Table of crystals that contain lithium with band gaps

Here are 7 crystals that contain lithium with their band gaps. These values come from HSE06@PBE calculations run in GPAW. Before these calculations, the structures had been relaxed with a different method, r2SCAN. Only the mean atomic mass is not a result of the calculations, since it is just the formula weight divided by the number of atoms.

```
crystal               band gap (eV)  mean atomic mass (u)
KNaLi6Pb2O8 (P1)               2.89                    36
LiAlO2 (Pna2_1)                6.86                    16
NaLi3PbO4 (P-1)                2.79                    35
Li2Te (antifluorite)           3.13                    47
RbLiSe (P4/nmm)                3.24                    57
Li2TaNbO6 (P4/m)               3.92                    38
Ca2LiReO6 (Fm-3m)              3.31                    37
```

Of all the entries, NaLi3PbO4 has the smallest band gap (2.79 eV), while LiAlO2 has the largest (6.86 eV). Mean atomic mass and band gap don't seem to be connected in any obvious way here.